Summary of Young's modulus, density, transverse speed of sound and volume per atom for crystals of three elements

Listed are 15 crystals of three elements with their Young's modulus, density, transverse speed of sound and volume per atom, as calculated by PET-MAD-S 1.6 in UPET 0.3.1.

| crystal | structure | Young's modulus (GPa) | density (g/cm³) | transverse speed of sound (km/s) | volume per atom (Å³) |
|---|---|---|---|---|---|
| Rh2IrSn | I4/mmm | 238 | 14.19 | 2.5 | 15.12 |
| KTlI2 | P-3m1 | 15 | 4.66 | 1.1 | 44.28 |
| LaAlHg2 | Heusler | 25 | 9.79 | 0.9 | 24.04 |
| Ga4As3P | Amm2 | 105 | 5.01 | 2.9 | 22.16 |
| Ge2SeS | P4/mmm | 88 | 5.02 | 2.7 | 21.20 |
| Sn2Bi2Te5 | Cm | 35 | 6.73 | 1.4 | 35.45 |
| Si4SnC5 | P3m1 | 356 | 4.21 | 5.9 | 11.47 |
| Ti3Mo5N8 | Pmm2 | 416 | 7.69 | 4.7 | 9.93 |
| TiNbAl6 | Cmmm | 220 | 4.01 | 4.8 | 15.67 |
| NbAl10W | P312 | 166 | 4.87 | 3.7 | 15.52 |
| ZnSiN2 | R-3m | 302 | 5.93 | 4.4 | 8.50 |
| TiMoN2 | P-3m1 | 447 | 7.21 | 5.0 | 9.90 |
| Ca2TeSe | P4/mmm | 74 | 4.04 | 2.8 | 29.45 |
| Cu4PdSn | F-43m | 100 | 9.74 | 1.9 | 13.62 |
| ZrWS4 | Pc | 101 | 5.84 | 2.5 | 19.11 |

Crystals with a higher transverse speed of sound tend to have a higher Young's modulus as well, though not without exceptions. An exception is seen for Ga4As3P and Rh2IrSn: Ga4As3P has the higher transverse speed of sound of the two (2.9 km/s against 2.5 km/s), yet its Young's modulus is lower (105 GPa against 238 GPa). Values of the transverse speed of sound range from 0.9 km/s for LaAlHg2 to 5.9 km/s for Si4SnC5. A mean transverse speed of sound of 4.8 km/s is obtained for the 3 crystals that contain titanium, compared with 2.7 km/s for the rest.